The table lists the formation energy and mean nearest-neighbour distance of 14 crystals of three elements, calculated with SevenNet-0 in SevenNet. The mean atomic mass was obtained from the formula of each crystal, not calculated.

| crystal | structure | formation energy (eV/atom) | mean atomic mass (u) | mean nearest-neighbour distance (Å) |
|---|---|---|---|---|
| InAu4Pd7 | P-43m | 0.1907 | 137 | 2.6855 |
| YAl3Te4 | I422 | −0.4468 | 85 | 2.8648 |
| LiAgO | half-Heusler | −0.6641 | 44 | 2.3512 |
| YCu3Se3 | R-3 | −0.7432 | 74 | 2.4907 |
| NaCrSe2 | R-3m | −0.8368 | 58 | 2.6742 |
| MgZn3S4 | R3m | −0.9560 | 44 | 2.3682 |
| Ca4CI4 | I4/mmm | −1.0577 | 76 | 2.9267 |
| NaBiO3 | R-3 | −1.2098 | 56 | 2.1881 |
| GeSnO4 | C2 | −1.4962 | 43 | 1.8267 |
| KLaTe2 | R-3m | −1.5364 | 108 | 3.3392 |
| Al3InO6 | Pm | −2.4564 | 29 | 1.8456 |
| ZrSnO4 | Pmn2_1 | −2.5149 | 46 | 2.1019 |
| ZrTi3O8 | C222 | −3.1361 | 30 | 1.9595 |
| LaOF | R-3m | −3.8849 | 58 | 2.4602 |

Across the table, a higher mean atomic mass and a larger mean nearest-neighbour distance generally occur together. Exceptions exist. One is InAu4Pd7, whose mean atomic mass of 137 u is higher than the 76 u of Ca4CI4, while its mean nearest-neighbour distance of 2.6855 Å is smaller than the 2.9267 Å of Ca4CI4. The largest mean nearest-neighbour distance in the table belongs to KLaTe2 (3.3392 Å), the smallest mean nearest-neighbour distance to GeSnO4 (1.8267 Å).